### Elastic constant C33, elastic constant C44, Debye temperature and volume per atom computed for crystals that contain lanthanum

Quantum ESPRESSO was used to calculate elastic constant C33, elastic constant C44, Debye temperature and volume per atom at the PBEsol level for 8 crystals that contain lanthanum, and the table reports the values obtained.

| crystal | structure | C33 (GPa) | C44 (GPa) | elastic Debye temperature (K) | volume per atom (Å³) |
|---|---|---|---|---|---|
| NaLaZr2O6 | P4/mmm | 340 | 56 | 530.0 | 13.7 |
| LaNi2P2 | I4/mmm | 181 | 111 | 467.0 | 14.9 |
| LaAl3Ag2 | P6/mmm | 182 | 59 | 365.0 | 19.4 |
| NaLi2LaSb2 | P-3m1 | 70 | 36 | 297.6 | 23.8 |
| KLaS2 | R-3m | 56 | 22 | 282.1 | 28.1 |
| LaSc2S4I | P4/mmm | 72 | 6 | 224.8 | 29.7 |
| LaCu2 | P6/mmm | 80 | 25 | 204.1 | 19.7 |
| LaI3 | P6_3/m | 43 | 23 | 149.7 | 38.0 |

On the whole, Debye temperature decreases as volume per atom increases. Entries with a larger volume per atom mostly show a lower Debye temperature. KLaS2 and LaCu2 deviate from this tendency. KLaS2 has the larger volume per atom of the two (28.1 Å³ against 19.7 Å³), yet its Debye temperature is higher than that of LaCu2 (282.1 K against 204.1 K). A close match in volume per atom between LaAl3Ag2 and LaCu2 (19.4 Å³, 19.7 Å³) is accompanied by a clear difference in Debye temperature (365.0 K, 204.1 K). The highest Debye temperature in the table belongs to NaLaZr2O6 (530.0 K), the lowest to LaI3 (149.7 K).